This table collects calculated effective hole mass and effective electron mass for 11 crystals that contain cadmium, obtained with revTPSS as implemented in VASP 6.6.1. The mean atomic mass is not a result of the calculations but follows directly from the formula.

```
crystal             mean atomic mass (u)  hole mass (mₑ)  electron mass (mₑ)
Cd4Te3Se (P-43m)                   113.9           0.172                0.07
CdTe (zinc blende)                 120.0           0.177                0.07
ZnCdTe2 (P-4m2)                    108.2           0.193                0.09
Zn2CdHg2S5 (Imm2)                   80.5           0.261                0.10
Cd2SeS (P-4m2)                      84.0           0.241                0.10
In2CdS4 (spinel)                    67.2           0.941                0.12
La2CdS4 (spinel)                    74.1           0.785                0.25
Sc2CdS4 (spinel)                    47.2           0.450                0.26
MgCdSnO3 (Pmm2)                     50.6           1.341                0.38
ZnCdSnO3 (Pmm2)                     57.4           0.933                0.39
ZrCdN2 (R-3m)                       57.9           0.610                0.82
```

Taking only the 3 crystals that contain tellurium, the mean effective electron mass comes to 0.08 mₑ. The remaining crystals give 0.30 mₑ. On the whole, the mean atomic mass runs against the effective electron mass, with a larger effective electron mass usually accompanied by a lower mean atomic mass. One case against the tendency: ZrCdN2, with a larger effective electron mass than Sc2CdS4 (0.82 mₑ against 0.26 mₑ), has a mean atomic mass of 57.9 u, which is higher than the 47.2 u of Sc2CdS4.